Scope: 11 crystals of space group Fdd2 that contain fluorine. Quantities: formation energy, lattice parameter c and maximum atomic spin moment. Method: PBE+U, run in VASP 6.6.1.

```
crystal	formation energy (eV/atom)	c (Å)	max. spin moment of an atom (μB)
KTi2VF10	-3.529	7.770	2.7
BaVOF4	-3.476	7.504	1.1
SrVOF4	-3.436	7.244	1.1
CaVOF4	-3.409	6.621	1.1
NaTiMn2F10	-3.197	7.618	4.3
TiV2TlF10	-3.171	7.734	2.1
SrCrOF4	-3.158	7.272	2.2
KCr3F10	-3.047	7.583	2.9
BaMnOF4	-3.041	7.782	2.9
VPbOF4	-2.794	7.422	1.1
NaTiNi2F10	-2.790	7.326	1.6
```

Sorting by maximum atomic spin moment shows a tendency: a larger maximum atomic spin moment is usually paired with a larger lattice parameter c. One exception is SrCrOF4 against BaVOF4: SrCrOF4 has the larger maximum atomic spin moment (2.2 μB against 1.1 μB), yet its lattice parameter c is smaller (7.272 Å against 7.504 Å). Averaged over the 6 crystals that contain oxygen, the lattice parameter c is 7.308 Å. Over the remaining crystals it is 7.606 Å.